Computed values of substitution energy and distance to the site's neighbours for point defects in crystals that contain lead

I used VASP with rev-vdW-DF2 to calculate the substitution energy and distance to the site's neighbours of 14 point defects in crystals that contain lead. The table collects the results.

| crystal | crystal structure | defect | substitution energy (eV) | mean distance to neighbours (Å) |
|---|---|---|---|---|
| ZnSnPb2O5 | P3m1 | Cl-doped, cell of 36 atoms | 1.9 | 2.809 |
| SnPbTe2 | Amm2 | Ga-doped, cell of 24 atoms | 0.6 | 3.074 |
| PbSe | Cmcm | Sb-doped, cell of 24 atoms | 1.9 | 3.167 |
| PbO | P4/nmm | Al-doped, cell of 32 atoms | -1.9 | 1.843 |
| PbHClO | Pnma | Sb-doped, cell of 32 atoms | 1.9 | 2.215 |
| SnPbSeS | P3m1 | Cl-doped, cell of 36 atoms | -0.5 | 3.014 |
| MgPb3O4 | P4mm | Tl-doped, cell of 32 atoms | 1.5 | 2.442 |
| Sn2PbO3 | P4/nmm | In-doped, cell of 24 atoms | 0.6 | 2.303 |
| PbSb2Te4 | R-3m | Br-doped, cell of 28 atoms | -0.2 | 3.067 |
| PbC2O4 | P-1 | N-doped, cell of 28 atoms | 3.0 | 1.308 |
| TiPbSe2S2 | P3m1 | V-doped, cell of 24 atoms | -3.0 | 2.433 |
| Sc2Pb2Se5 | P-3m1 | I-doped, cell of 36 atoms | -0.2 | 2.955 |
| ZnPbS2 | R-3m | In-doped, −4.5% biaxial strain in the (0001) plane, cell of 32 atoms | 0.2 | 2.444 |
| ZnPb2O3 | P4mm | Al-doped, cell of 24 atoms | -1.7 | 1.868 |

In this table the highest substitution energy belongs to N-doped PbC2O4, with 3.0 eV, and the lowest substitution energy to V-doped TiPbSe2S2, with -3.0 eV. There is no clear tendency linking the substitution energy with the distance to the site's neighbours among these crystals. The 3 crystals that contain sulfur have a mean substitution energy of -1.1 eV, the others one of 0.7 eV. The defects are neutral, and their energies are for atoms exchanged with the pure elements.